Calculated band gaps of crystals of four elements

For 12 crystals of four elements, we calculated the band gaps with B3LYP as implemented in Quantum ESPRESSO. Before these calculations, the structures were relaxed with r2SCAN, which is a different method. The mean atomic mass in the table is not a result of the calculations. It follows directly from the chemical formula.

```
crystal,structure,band gap (eV),mean atomic mass (u)
KScTi2O6,Fm-3m,2.8,28
TaNb2VO10,Cm,2.9,41
CaYCu3S4,P-43m,3.0,50
KLaTi2O6,Fm-3m,3.6,37
SrCaTi2O6,Fm-3m,3.7,32
LaScAl2O6,P4/mmm,3.7,33
Ba2SrTi3O9,Pm,3.9,43
TiSiN2O,Cc,4.1,24
Na3CaYS4,P-43m,4.5,36
LaYMgO4,I4mm,4.6,45
Sc2TaNbO8,Cm,5.2,41
TaNbAl2O8,Cm,5.5,38
```

In this table, the band gap and the mean atomic mass show no clear relation.